Listed here are density and mean nearest-neighbour distance for 14 crystals of space group P6_3/mmc that contain oxygen. They were obtained from calculations with MACE at the MACE-MPA-0 level. Mean atomic masses in the table are derived from the formulae, not from the calculations.

| crystal | density (g/cm³) | mean atomic mass (u) | mean nearest-neighbour distance (Å) |
|---|---|---|---|
| KMgBO3 | 2.98 | 20.37 | 1.737 |
| AlGaO3 | 4.76 | 28.94 | 1.941 |
| AlCuO2 | 4.93 | 30.63 | 1.888 |
| Sc2Zn2O5 | 4.41 | 33.41 | 2.011 |
| NaYO2 | 3.44 | 35.97 | 2.177 |
| GaCuO2 | 5.98 | 41.32 | 1.909 |
| BaTiO3 | 5.69 | 46.64 | 2.163 |
| InCuO2 | 6.07 | 52.59 | 1.947 |
| GaInCd2O5 | 6.39 | 54.37 | 2.109 |
| Ba3BAsO3 | 4.89 | 68.21 | 2.165 |
| GaAuO2 | 9.81 | 74.67 | 2.055 |
| TlCuO2 | 7.78 | 74.98 | 1.961 |
| AgBiO2 | 7.65 | 87.21 | 2.171 |
| Cs2O | 4.87 | 93.94 | 3.127 |

Of the crystals listed, GaAuO2 has the highest density, at 9.81 g/cm³, and KMgBO3 the lowest, at 2.98 g/cm³. In general, the mean atomic mass is higher where the density is higher. The relation is a tendency, not a rule.

InCuO2 and Cs2O do not follow this tendency. InCuO2 has the higher density (6.07 g/cm³ against 4.87 g/cm³), but its mean atomic mass (52.59 u) is lower than that of Cs2O (93.94 u). Cs2O has heavier atoms than InCuO2 and is still less dense. The larger volume per atom explains this: 32.04 Å³ against 14.40 Å³, with density equal to mean atomic mass divided by volume per atom. Replacing one element by the next one down its group increases the density at every step: AlCuO2 4.93 g/cm³, GaCuO2 5.98 g/cm³, InCuO2 6.07 g/cm³, TlCuO2 7.78 g/cm³.

These calculations do not establish whether all of these crystals can be made. Some exist only on paper.